For this exercise we calculated the density, estimated Vickers hardness and heat capacity at 300 K of 6 elemental crystals with PET-OMAD-S, using UPET, and collected the results in the table.

```json
[
  {"crystal": "Ge (P4_32_12)", "density (g/cm³)": 5.959, "estimated Vickers hardness (GPa)": 5, "isobaric heat capacity at 300 K (J/(K·mol of atoms))": 23.8},
  {"crystal": "Sn (diamond)", "density (g/cm³)": 5.666, "estimated Vickers hardness (GPa)": 3, "isobaric heat capacity at 300 K (J/(K·mol of atoms))": 24.2},
  {"crystal": "Ge (diamond)", "density (g/cm³)": 5.289, "estimated Vickers hardness (GPa)": 6, "isobaric heat capacity at 300 K (J/(K·mol of atoms))": 23.3},
  {"crystal": "C (diamond)", "density (g/cm³)": 3.553, "estimated Vickers hardness (GPa)": 71, "isobaric heat capacity at 300 K (J/(K·mol of atoms))": 6.5},
  {"crystal": "C (P6_3/mmc)", "density (g/cm³)": 3.536, "estimated Vickers hardness (GPa)": 74, "isobaric heat capacity at 300 K (J/(K·mol of atoms))": 6.6},
  {"crystal": "Si (diamond)", "density (g/cm³)": 2.326, "estimated Vickers hardness (GPa)": 8, "isobaric heat capacity at 300 K (J/(K·mol of atoms))": 20.1}
]
```

Of the crystals in the table, Ge (P4_32_12) has the highest density, 5.959 g/cm³, and Si has the lowest, 2.326 g/cm³. In most cases, the crystal with the higher density has the lower estimated Vickers hardness. The tendency does not hold for Ge (P4_32_12) and Sn. The density of Ge (P4_32_12) is higher, 5.959 g/cm³ against 5.666 g/cm³, but its estimated Vickers hardness, 5 GPa, is higher than that of Sn, 3 GPa.